# Calculated values of change in volume per atom, distance to the site's neighbours and substitution energy across lutetium-doped crystals

Below we give the change in volume per atom, distance to the site's neighbours and substitution energy for 9 lutetium-doped crystals, as calculated with PET-MAD-S 1.6 in UPET.

| crystal | crystal structure | defect | change in volume (%) | mean distance to neighbours (Å) | substitution energy (eV) |
|---|---|---|---|---|---|
| ZrSO | P4/nmm | Lu-doped, cell of 24 atoms | 1.019 | 2.262 | 0.104 |
| CdS | zinc blende | Lu-doped, cell of 32 atoms | 0.474 | 2.548 | -2.636 |
| ScB2 | P6/mmm | Lu-doped, cell of 54 atoms | 0.576 | 2.555 | 0.509 |
| MoP | WC type | Lu-doped, cell of 36 atoms | 1.758 | 2.558 | -0.394 |
| LaBC | I4mm | Lu-doped, cell of 24 atoms | -2.830 | 2.719 | 0.199 |
| YB6 | Pm-3m | Lu-doped, cell of 56 atoms | 0.141 | 3.008 | 0.745 |
| ThBiSe | P4/nmm | Lu-doped, cell of 24 atoms | -0.482 | 3.219 | 0.182 |
| BaSrBi6 | P4/mmm | Lu-doped, cell of 32 atoms | -0.834 | 3.417 | 1.163 |
| La2Mg17 | R-3m | Lu-doped, cell of 38 atoms | -0.706 | 3.736 | 1.159 |

Lu-doped BaSrBi6 has the highest substitution energy in the table (1.163 eV), and Lu-doped CdS has the lowest substitution energy (-2.636 eV). A higher substitution energy mostly goes with a larger distance to the site's neighbours in this set. The trend does not hold for Lu-doped ScB2 and Lu-doped ThBiSe. Although the substitution energy of Lu-doped ScB2 is higher (0.509 eV against 0.182 eV), its distance to the site's neighbours is smaller (2.555 Å against 3.219 Å). The defects carry no charge, and we compute their energies with the pure elements as the reservoir for exchanged atoms.